Comparison of maximum atomic spin moment, density of states near the Fermi level and work function across films that contain silver

The table below lists the maximum atomic spin moment, density of states near the Fermi level and work function of 6 films that contain silver, all calculated with PBE in SIESTA 5.4.2. Structures were not relaxed in these runs but taken from a prior relaxation with PBEsol.

```
crystal          crystal structure                     film  max. spin moment of an atom (μB)  DOS within 0.2 eV of the Fermi level (states/eV per atom)  work function (eV)
CoAgIr(100)                   Imm2                    6.7 Å                             2.111                                                        1.2               3.960
CoAg(11-20)                   R-3m                    4.0 Å                             1.986                                                        1.0               4.076
CoNiAg4Sn2(100)                  –   9 Å, Co at the surface                             1.393                                                        0.8               4.385
TiAg2Au(110)                P4/mmm                    9.5 Å                             1.234                                                        0.7               4.200
Ta5Co9Ag6(0001)                  –  10 Å, Ag at the surface                             0.517                                                        0.7               4.939
NiAg(110)                CsCl type                   12.7 Å                             0.514                                                        1.4               4.523
```

Crystals with a larger maximum atomic spin moment mostly show a smaller work function, with some exceptions. This does not hold for CoNiAg4Sn2(100) and TiAg2Au(110). The maximum atomic spin moment of CoNiAg4Sn2(100) is larger (1.393 μB against 1.234 μB), but its work function of 4.385 eV is larger than the 4.200 eV of TiAg2Au(110). The maximum atomic spin moment ranges from 0.514 μB for NiAg(110) up to 2.111 μB for CoAgIr(100).